### Crystals of two elements: volume per atom and density

Unnamed-code calculations with r2SCAN+D3(BJ)-ATM supplied the volume per atom and density of the 14 crystals of two elements tabulated below. The mean atomic mass is not a calculated result. It follows from the chemical formula.

| crystal | structure | mean atomic mass (u) | volume per atom (Å³) | density (g/cm³) |
|---|---|---|---|---|
| HfS2 | R-3m | 80.9 | 23.06 | 5.82 |
| SeO3 | R-3c | 31.7 | 9.45 | 5.58 |
| ZnTe | wurtzite | 96.5 | 28.19 | 5.68 |
| RuSe2 | P6_3/mmc | 86.3 | 20.49 | 7.00 |
| Y2O3 | P-3m1 | 45.2 | 13.44 | 5.58 |
| NbW | P4/nmm | 138.4 | 16.68 | 13.77 |
| YbO | rock salt | 94.5 | 13.45 | 11.67 |
| TiO2 | P2_1/c | 26.6 | 9.60 | 4.61 |
| Cu3Ag | Cu3Au type | 74.6 | 12.82 | 9.67 |
| Cs2O | Pnnm | 93.9 | 32.09 | 4.86 |
| LaSe | rock salt | 108.9 | 28.12 | 6.43 |
| Mg2Sn | antifluorite | 55.8 | 25.38 | 3.65 |
| SrF2 | fluorite | 41.9 | 16.06 | 4.33 |
| LiAg3 | Cu3Au type | 82.6 | 16.24 | 8.45 |

Cs2O shows the largest volume per atom in the table (32.09 Å³), while SeO3 shows the smallest (9.45 Å³). A larger volume per atom goes, on the whole, with a higher mean atomic mass. Against the trend, Mg2Sn combines a larger volume per atom than YbO (25.38 Å³ versus 13.45 Å³) with a lower mean atomic mass (55.8 u versus 94.5 u). Similar volume per atom does not imply similar mean atomic mass: Y2O3 (13.44 Å³, 45.2 u) and YbO (13.45 Å³, 94.5 u) show this.